### Table of formation energy, elastic constant C12 and minimum optical phonon frequency for crystals that contain silver

The table lists the formation energy, elastic constant C12 and minimum optical phonon frequency of 13 crystals that contain silver, as calculated with PET-OMAD-S in UPET.

```
crystal        structure  formation energy (eV/atom)  C12 (GPa)  min. optical phonon at Γ (cm⁻¹)
Cu2AgRu             P3m1                        0.29        182                             62.7
InAgAu2             P3m1                        0.01         90                             51.5
Mg2AlAgSe4         I-42m                       -0.89         46                             45.6
CaAgGe             P-62m                       -0.47         44                             75.0
GaAgC       half-Heusler                        1.08        101                            101.9
MgAg2Au          Heusler                       -0.22        106                            110.3
Mg2Cd3Ag3          P-6m2                       -0.15         53                             82.4
AgMo              P4/nmm                        0.39        173                             84.2
SrAgGe3             I4mm                       -0.35         58                             63.6
TaNbAg2           P4/mmm                        0.28        115                             89.6
MgZnAg6           P4/mmm                       -0.10         83                             77.3
BaAgAs          P6_3/mmc                       -0.77         36                             62.4
AlAg8             I4/mmm                       -0.04         71                             88.4
```

Values of formation energy extend from -0.89 eV/atom, calculated for Mg2AlAgSe4, up to 1.08 eV/atom, calculated for GaAgC. In most cases, the elastic constant C12 is higher where the formation energy is higher. An exception is formed by AlAg8 and MgAg2Au: AlAg8 has the higher formation energy (-0.04 eV/atom against -0.22 eV/atom), yet its elastic constant C12 is lower (71 GPa against 106 GPa).